### Calculated elastic constant C12, shear modulus and elastic constant C44 for crystals that contain silver

Using MACE 0.3.16 and MACE-MPA-0, the elastic constant C12, shear modulus and elastic constant C44 were calculated for 9 crystals that contain silver, as listed in the table below.

| crystal | structure | C12 (GPa) | shear modulus (GPa) | C44 (GPa) |
|---|---|---|---|---|
| Co2NiAg | P4/mmm | 154.9 | 72.2 | 104.7 |
| AgMo3 | Cu3Au type | 226.2 | 50.6 | 88.3 |
| CoAg2Sn | F-43m | 99.5 | 15.9 | 49.4 |
| ZnAgPt2 | P4/mmm | 130.9 | 55.0 | 67.8 |
| Cu3Ag | Cu3Au type | 102.9 | 42.3 | 65.7 |
| ScAgO3 | cubic perovskite | 87.1 | 29.0 | 12.6 |
| Ni3Ag3Sb2 | P4mm | 80.0 | 20.9 | 15.7 |
| CoCu2Ag3Sn6 | P-3m1 | 64.3 | 16.0 | 27.3 |
| LiInAgPd | F-43m | 75.4 | 18.9 | 50.0 |

- The highest elastic constant C12 belongs to AgMo3, and the lowest to CoCu2Ag3Sn6.
- Crystals with a higher elastic constant C12 mostly have a higher shear modulus as well.
- It does not hold for CoAg2Sn and Ni3Ag3Sb2. Here the crystal with the higher elastic constant C12, CoAg2Sn (99.5 GPa against 80.0 GPa), is also the one whose shear modulus is lower (15.9 GPa against 20.9 GPa).